Calculated minimum direct gaps for crystals that contain gallium

Below you find the minimum direct gaps of 15 crystals that contain gallium. None of these values were measured. They were calculated with HSE06@PBE in GPAW. Before these calculations, the structures were relaxed. The method used for that step was r2SCAN. The mean atomic mass is not a calculated result. It follows directly from the chemical formula. Not every crystal here has been made. Some exist only on paper, and calculations of this kind cannot tell us which ones can be.

```
crystal,minimum direct gap (eV),mean atomic mass (u)
Al5GaP6 (Cm),2.69,33
Ga3InN4 (P3m1),1.80,48
GaAlSb2 (Cm),1.15,85
Al3GaS6 (Cm),2.77,34
ZnGa2S4 (I-4),3.47,48
GaAgO2 (R-3m),3.41,52
AlGa2N3 (P3m1),3.63,35
Al2GaBSb4 (Cm),0.69,78
SrCaNbGaO6 (I-4),5.57,39
GaAlN2 (C2/m),3.46,31
Zn2AlGa3O8 (R-3m),4.77,35
K2GaBO4 (F-43m),5.25,28
AlGaIn2S6 (P-6m2),1.21,52
AlGa2Sb3 (C222_1),1.07,89
AlGaO3 (Cc),5.23,29
```

The minimum direct gap and the mean atomic mass tend to move in opposite directions. Where the minimum direct gap is larger, the mean atomic mass is usually lower. A few crystals may not follow this. Be careful with this trend. For SrCaNbGaO6, the minimum direct gap is 5.57 eV and the mean atomic mass is 39 u. For GaAlN2, the minimum direct gap is 3.46 eV and the mean atomic mass is 31 u. Here the larger minimum direct gap comes with a mean atomic mass that is higher. ZnGa2S4 and Al5GaP6 give a further exception. Look first at the minimum direct gap. ZnGa2S4 has 3.47 eV, and Al5GaP6 has 2.69 eV. Now look at the mean atomic mass. ZnGa2S4 has 48 u, and Al5GaP6 has 33 u. So the mean atomic mass of ZnGa2S4 is higher, even though its minimum direct gap is larger.